Take 14 crystals that contain hafnium. Their densities of states near the Fermi level, as listed below, were obtained from PBE calculations in CP2K. Before these calculations, the crystal structures had been relaxed. The method for that was PBEsol. The mean atomic mass is not a calculated result. It follows directly from the formula.

<table>
<tr><th>crystal</th><th>structure</th><th>mean atomic mass (u)</th><th>DOS within 0.2 eV of the Fermi level (states/eV per atom)</th></tr>
<tr><td>HfMo4N5</td><td>C2/m</td><td>63.2</td><td>0.36</td></tr>
<tr><td>HfSi2</td><td>Cmcm</td><td>78.2</td><td>0.22</td></tr>
<tr><td>HfTiRuN3</td><td>P3m1</td><td>61.6</td><td>0.40</td></tr>
<tr><td>HfGe2</td><td>Cmcm</td><td>107.9</td><td>0.26</td></tr>
<tr><td>ZrHfC2</td><td>P4/nmm</td><td>73.4</td><td>0.14</td></tr>
<tr><td>Hf2Au</td><td>I4/mmm</td><td>184.7</td><td>0.36</td></tr>
<tr><td>Ba2HfNbO6</td><td>P4/mmm</td><td>64.2</td><td>0.24</td></tr>
<tr><td>Hf2SiGe</td><td>Pmmm</td><td>114.4</td><td>0.44</td></tr>
<tr><td>HfSnTe4</td><td>P-4m2</td><td>134.6</td><td>0.50</td></tr>
<tr><td>HfCoIr2Si4</td><td>Pm</td><td>91.8</td><td>0.36</td></tr>
<tr><td>CaHfNi4Si4</td><td>C2/m</td><td>56.6</td><td>0.61</td></tr>
<tr><td>Zr2Hf2CN3</td><td>Imm2</td><td>74.2</td><td>0.26</td></tr>
<tr><td>Hf3Ta</td><td>Pmm2</td><td>179.1</td><td>1.08</td></tr>
<tr><td>La2HfCuS6</td><td>Fm-3m</td><td>71.2</td><td>0.29</td></tr>
</table>

In the table, Hf3Ta has the highest density of states near the Fermi level. That value is 1.08 states/eV per atom. At the other end sits ZrHfC2, with 0.14 states/eV per atom. Does the mean atomic mass follow the density of states near the Fermi level? In this table, not in any clear way.